For 8 films that contain oxygen we tabulate the surface energy, electron affinity, mean nearest-neighbour distance and band gap. These are computed results, obtained with r2SCAN using VASP.

```
crystal        crystal structure    film  surface energy (J/m²)  electron affinity (eV)  mean nearest-neighbour distance (Å)  band gap (eV)
TaInO4(001)                 P2/c   5.2 Å                    1.4                    3.85                                 1.91            3.3
Y2Si2O7(010)              P2_1/c  10.8 Å                    1.2                    1.92                                 1.73            4.8
HfO2(001)                   Pnma   6.5 Å                    1.1                    2.64                                 2.05            4.5
CdO(110)             zinc blende   7.2 Å                    0.9                    4.97                                 2.14            0.9
LaCuO2(11-20)               R-3m   5.8 Å                    0.9                    1.38                                 1.92            2.0
MgCd3O4(010)                Amm2  12.9 Å                    0.9                    4.78                                 2.06            0.8
PbSO3(010)                P2_1/m   8.1 Å                    0.5                    3.30                                 1.73            2.9
CO2(100)                P4_12_12   6.0 Å                    0.2                    3.39                                 1.28            5.3
```

The largest band gap in the table belongs to CO2(100), at 5.3 eV, and the smallest to MgCd3O4(010), at 0.8 eV. The mean nearest-neighbour distance and the band gap tend to move in opposite directions: a larger mean nearest-neighbour distance mostly goes with a smaller band gap.

One case running against this is HfO2(001), whose mean nearest-neighbour distance (2.05 Å) exceeds that of PbSO3(010) (1.73 Å) while its band gap (4.5 eV) is larger than that of PbSO3(010) (2.9 eV). The crystals HfO2(001) and MgCd3O4(010) have nearly the same mean nearest-neighbour distance (2.05 Å and 2.06 Å) but clearly different band gaps (4.5 eV and 0.8 eV).